### The volume per atom and density of states near the Fermi level of crystals of space group Pmm2

The table below lists the volume per atom and density of states near the Fermi level of 12 crystals of space group Pmm2, all calculated with PBEsol in the unnamed code.

| crystal | volume per atom (Å³) | DOS within 0.2 eV of the Fermi level (states/eV per atom) |
|---|---|---|
| MnFeCo2Ni4 | 10.675 | 0.99 |
| LuZrHf2 | 22.876 | 0.78 |
| Hf2TiVSi4 | 15.378 | 0.62 |
| VGe2Sn | 22.386 | 0.60 |
| ZrHf2WSi4 | 16.678 | 0.50 |
| CuPd3Sn2Bi2 | 20.659 | 0.46 |
| InAu2Pd3Sn2 | 17.777 | 0.34 |
| AlCuAg2 | 14.872 | 0.31 |
| AlCu6Sn | 12.894 | 0.28 |
| AlGaAsN | 16.003 | 0.16 |
| Ta2NbVN4 | 10.129 | 0.09 |
| Ga4SbAs2N | 20.453 | 0.08 |

Looking down the column, LuZrHf2 has the largest volume per atom in the table (22.876 Å³), while Ta2NbVN4 has the smallest (10.129 Å³). Within this table, knowing the volume per atom of a crystal does not help to predict its density of states near the Fermi level in any clear way. Whether all of these crystals can be made is not something these calculations show. Some of them exist only on paper.